Mean nearest-neighbour distance and density of crystals that contain nickel: calculated values

The following table presents the mean nearest-neighbour distance and density of 11 crystals that contain nickel, as calculated with vdW-DF-cx using VASP. The mean atomic mass given in the table is not a result of the calculations. It follows directly from the chemical formula.

| crystal | mean nearest-neighbour distance (Å) | mean atomic mass (u) | density (g/cm³) |
|---|---|---|---|
| Mn2GaNiN (P4/mmm) | 2.03 | 50.5 | 7.90 |
| NiPdGe2 (P2_1/m) | 2.40 | 77.6 | 8.71 |
| MnFe2Ni (Pmmm) | 2.43 | 56.3 | 8.33 |
| Fe2Co2Ni7Cu (P-4m2) | 2.44 | 58.7 | 9.15 |
| NiCu (P4/mmm) | 2.47 | 61.1 | 9.32 |
| FeCoNiPd (Pmmm) | 2.53 | 70.0 | 9.81 |
| Ta8Ni3Pt (P422) | 2.55 | 151.6 | 15.91 |
| Ta2Ni (I4/mcm) | 2.55 | 140.2 | 15.23 |
| Fe2Ni3Pt3 (P-4m2) | 2.58 | 109.1 | 14.28 |
| MnNiPtRu (Pmmm) | 2.58 | 102.4 | 13.36 |
| Ta8NiPt3 (P422) | 2.61 | 174.3 | 17.14 |

As a rule, though with some deviations, the crystals whose density is higher are also those whose mean nearest-neighbour distance is larger. One deviation concerns Ta8Ni3Pt and Fe2Ni3Pt3. The density is higher for Ta8Ni3Pt, at 15.91 g/cm³ against 14.28 g/cm³, but the mean nearest-neighbour distance of Ta8Ni3Pt, 2.55 Å, is smaller than that of Fe2Ni3Pt3, 2.58 Å. Another exception concerns Ta2Ni, whose density of 15.23 g/cm³ is higher than the 13.36 g/cm³ of MnNiPtRu, while its mean nearest-neighbour distance of 2.55 Å is nonetheless smaller than the 2.58 Å of MnNiPtRu. The largest mean nearest-neighbour distance in the table belongs to Ta8NiPt3, with 2.61 Å. The smallest mean nearest-neighbour distance is that of Mn2GaNiN, with 2.03 Å.